### Results for crystals with the half-Heusler structure: elastic constant C44, minimum optical phonon frequency, Poisson's ratio and lattice parameter a

Below are the elastic constant C44, minimum optical phonon frequency, Poisson's ratio and lattice parameter a of 12 crystals with the half-Heusler structure, all calculated with SevenNet-0 using SevenNet.

| crystal | C44 (GPa) | min. optical phonon at Γ (cm⁻¹) | Poisson's ratio | a (Å) |
|---|---|---|---|---|
| ErHgSn | 6 | 102.0 | 0.46 | 6.882 |
| TiRhAs | 25 | 151.4 | 0.42 | 5.919 |
| KInPt | 14 | 78.8 | 0.30 | 6.945 |
| AlCuAg | 15 | 157.2 | 0.44 | 5.940 |
| ErAgSn | 21 | 110.9 | 0.38 | 6.725 |
| NiGeAs | 12 | 100.2 | 0.43 | 5.815 |
| AlInCu | 14 | 157.5 | 0.40 | 6.100 |
| CoPtSi | 47 | 179.8 | 0.40 | 5.533 |
| KInIr | 17 | 99.6 | 0.28 | 6.823 |
| CoSiGe | 18 | 193.4 | 0.44 | 5.496 |
| ZrCoAs | 32 | 150.1 | 0.38 | 5.870 |
| PdPtSi | 43 | 149.6 | 0.40 | 5.739 |

Crystals with a higher minimum optical phonon frequency mostly have a smaller lattice parameter a. The tendency does not hold for AlInCu and NiGeAs. With 157.5 cm⁻¹ against 100.2 cm⁻¹, AlInCu has the higher minimum optical phonon frequency, but its lattice parameter a, 6.100 Å, is larger than that of NiGeAs, 5.815 Å. The minimum optical phonon frequency is highest for CoSiGe (193.4 cm⁻¹) and lowest for KInPt (78.8 cm⁻¹). The mean minimum optical phonon frequency is 174.4 cm⁻¹ for the 3 crystals that contain cobalt and 123.0 cm⁻¹ for all other crystals in the table.